We begin with a table of 21 point defects in crystals that contain silicon. It shows the gap between filled and empty levels and maximum atomic spin moment of each crystal, calculated in VASP 6.6.1 with r2SCAN. All structures had been relaxed beforehand, using PBEsol.

| crystal | crystal structure | defect | gap between filled and empty levels (eV) | max. spin moment of an atom (μB) |
|---|---|---|---|---|
| Si2GeN4 | P2_1/m | C-doped, cell of 28 atoms | 1.3 | 0.40 |
| Ni2SiO4 | spinel | 25% Ga | 0.0 | 1.63 |
| LiSiNO | Pca2_1 | Mn-doped, cell of 32 atoms | 1.3 | 3.94 |
| Sc2Si2O7 | C2/m | 25% Mg | 0.0 | 0.19 |
| SiGe5N8 | I-4 | Ge vacancy (site 1 of 2), cell of 27 atoms | 0.5 | 0.56 |
| Hf2SiGeO8 | I-4 | Hf vacancy (site 2 of 2), cell of 23 atoms | 0.0 | 0.79 |
| SiSn3O8 | Cmmm | Sn vacancy (site 1 of 2), cell of 23 atoms | 0.0 | 0.64 |
| SiC | wurtzite | Si vacancy, cell of 35 atoms | 0.0 | 0.37 |
| Y2Si2O7 | C2/m | 25% Al | 0.0 | 0.35 |
| Si2SnC3 | I-4m2 | C interstitial, cell of 31 atoms | 0.0 | 0.31 |
| Si3SnO8 | C2 | Si vacancy (site 2 of 2), cell of 23 atoms | 1.1 | 0.80 |
| Si3GeO8 | Cmmm | Si vacancy (site 2 of 2), cell of 23 atoms | 0.0 | 0.56 |
| Si4SnC5 | Cm | Si vacancy (site 3 of 4), cell of 29 atoms | 0.0 | 0.36 |
| KAlSiO4 | P6_3 | Al interstitial, cell of 43 atoms | 1.8 | 0.27 |
| TiSi2O6 | C222 | 16.7% N | 0.0 | 0.57 |
| CaFeSi2O6 | C2/c | 4.17% N | 0.4 | 3.83 |
| Mg2SiGeN4 | Pc | Bi-doped, cell of 32 atoms | 0.5 | 0.22 |
| HfSiO4 | I4_1/amd | Au-doped, cell of 48 atoms | 0.2 | 0.36 |
| SiGeO4 | Cmmm | 25% N, +2% biaxial strain in the (001) plane | 1.4 | 0.62 |
| SiGe2SnO8 | Immm | Ge vacancy, cell of 35 atoms | 0.0 | 0.49 |
| MgZnSi2O6 | R3 | F interstitial, cell of 41 atoms | 2.3 | 0.55 |

Knowing the maximum atomic spin moment of a crystal in this table does not allow a reliable guess at its gap between filled and empty levels.